The table lists formation energy, minimum optical phonon frequency and band gap for 17 crystals of three elements. All values were calculated with LDA in GPAW 26.7.0.

| crystal | structure | formation energy (eV/atom) | min. optical phonon at Γ (cm⁻¹) | band gap (eV) |
|---|---|---|---|---|
| LiAgS | half-Heusler | −0.605 | 162.91 | 0.2 |
| NbAlO4 | P2/c | −3.227 | 152.50 | 3.4 |
| FeRuTe4 | P2/m | −0.354 | 109.67 | 0.0 |
| NaTlF4 | R-3m | −2.356 | 105.58 | 2.8 |
| HfSiSe | P4/nmm | −1.109 | 98.28 | 0.0 |
| HfPI | P3m1 | −0.957 | 84.82 | 1.3 |
| MgZnF4 | Cmmm | −3.133 | 53.53 | 4.8 |
| CdPb2Se3 | P-3m1 | −0.495 | 52.48 | 0.2 |
| Ga2TeSe | R3m | −0.404 | 50.76 | 0.2 |
| Zn3Te2Se | P3m1 | −0.465 | 39.64 | 0.6 |
| MgHgSe2 | R3m | −0.719 | 31.47 | 0.2 |
| BaPb2Bi2 | P-3m1 | −0.345 | 29.00 | 0.0 |
| KAuCl4 | I4/mcm | −1.059 | 22.52 | 1.3 |
| GaInSe2 | P-3m1 | −0.496 | 18.49 | 0.4 |
| NaBSe2 | P3m1 | −0.127 | −70.55 | 0.0 |
| Si2CO6 | C222 | −2.350 | −160.10 | 5.8 |
| YNbO4 | P-4m2 | −3.395 | −194.31 | 1.7 |

LiAgS has the highest minimum optical phonon frequency in the table, 162.91 cm⁻¹. YNbO4 has the lowest minimum optical phonon frequency, −194.31 cm⁻¹. Formation energy and minimum optical phonon frequency show no clear relation in this table.

A minus sign on a frequency means the frequency is imaginary. The structure is then unstable in this form.